The table lists density of states near the Fermi level and volume per atom for 8 crystals of two elements. All values were calculated with PBE in Quantum ESPRESSO.

```
crystal           DOS within 0.2 eV of the Fermi level (states/eV per atom)  volume per atom (Å³)
LaAg (CsCl type)                                                       1.08                28.120
La3Si2 (P4/mbm)                                                        1.11                27.979
Zr2Ga (I4/mcm)                                                         0.99                20.454
Au7Mo (Im-3m)                                                          0.44                18.065
Au5Pd3 (I4/mmm)                                                        0.44                16.871
Pt3Ge2 (Cmcm)                                                          0.42                16.587
HfPd5 (F-43m)                                                          0.71                16.528
TiGe2 (Fddd)                                                           0.37                16.163
```

Of all entries, La3Si2 has the highest density of states near the Fermi level (1.11 states/eV per atom) and TiGe2 the lowest (0.37 states/eV per atom). A tendency is seen: as the density of states near the Fermi level rises, the volume per atom mostly rises with it. Compare HfPd5 (density of states near the Fermi level 0.71 states/eV per atom, volume per atom 16.528 Å³) with Au7Mo (density of states near the Fermi level 0.44 states/eV per atom, volume per atom 18.065 Å³). HfPd5 has the higher density of states near the Fermi level, yet the smaller volume per atom.